For 10 crystals that contain oxygen, the density of states near the Fermi level and formation energy below were calculated with PBEsol using Quantum ESPRESSO 7.5. The mean atomic mass is not calculated but follows from the formula.

```
crystal	DOS within 0.2 eV of the Fermi level (states/eV per atom)	formation energy (eV/atom)	mean atomic mass (u)
TiFe3O6 (R3)	0.52	-1.7886	31
Ca2TiNbO6 (Pmm2)	0.21	-3.0431	32
NiAgO4 (Amm2)	0.50	-0.0608	38
Sr2CoNiO6 (P4/mmm)	0.79	-1.7214	39
CuAgO4 (Amm2)	0.70	0.1373	39
SrFe2O3 (Cmmm)	0.74	-1.6247	41
CdCu4O5 (I-4m2)	0.98	-0.5270	45
NbSO (Pmn2_1)	0.50	-1.6853	47
Na2PtGeO4 (P-3m1)	0.51	-0.8437	47
NaTlO (P4/nmm)	0.31	-0.6316	81
```

Of these crystals, CdCu4O5 has the highest density of states near the Fermi level, at 0.98 states/eV per atom, and Ca2TiNbO6 the lowest density of states near the Fermi level, at 0.21 states/eV per atom. No clear link between density of states near the Fermi level and formation energy appears here.